Crystals that contain lutetium: mean nearest-neighbour distance and density

The table below lists the mean nearest-neighbour distance and density of 13 crystals that contain lutetium, which we calculate with SevenNet-0 in SevenNet 0.13.0. The formula gives the mean atomic mass, so no calculation enters it.

```
crystal,mean nearest-neighbour distance (Å),mean atomic mass (u),density (g/cm³)
LuRu3C (Pm-3m),2.2377,98,11.529
Lu2InNi2 (P4/mbm),2.6899,116,10.192
LuBiO3 (P3m1),2.2954,86,10.087
Lu2AlBiO6 (I4/m),2.0116,68,8.792
LuAlO3 (Imma),1.9590,50,8.202
Lu2Zn17 (R-3m),2.6203,77,8.010
Lu2VCrO6 (P4/mmm),2.0731,55,7.995
LuAlO3 (R-3),1.9696,50,7.515
La2LuAlO6 (P4/mmm),2.1059,58,7.307
LuF3 (P-3m1),2.2009,58,6.997
LuYAl2O6 (R32),1.9656,41,6.715
LuPb2AsSe6 (P4/mmm),2.7500,114,6.684
LuVSe4 (I4_1/amd),2.3768,90,5.508
```

At the top of the range for mean nearest-neighbour distance stands LuPb2AsSe6 with 2.7500 Å. At the bottom stands LuAlO3 (Imma) with 1.9590 Å. As a rule, where the mean atomic mass is higher, the mean nearest-neighbour distance is larger too. The tendency does not hold for LuRu3C and Lu2Zn17. With 98 u against 77 u, LuRu3C has the higher mean atomic mass, yet its mean nearest-neighbour distance (2.2377 Å) is smaller than that of Lu2Zn17 (2.6203 Å).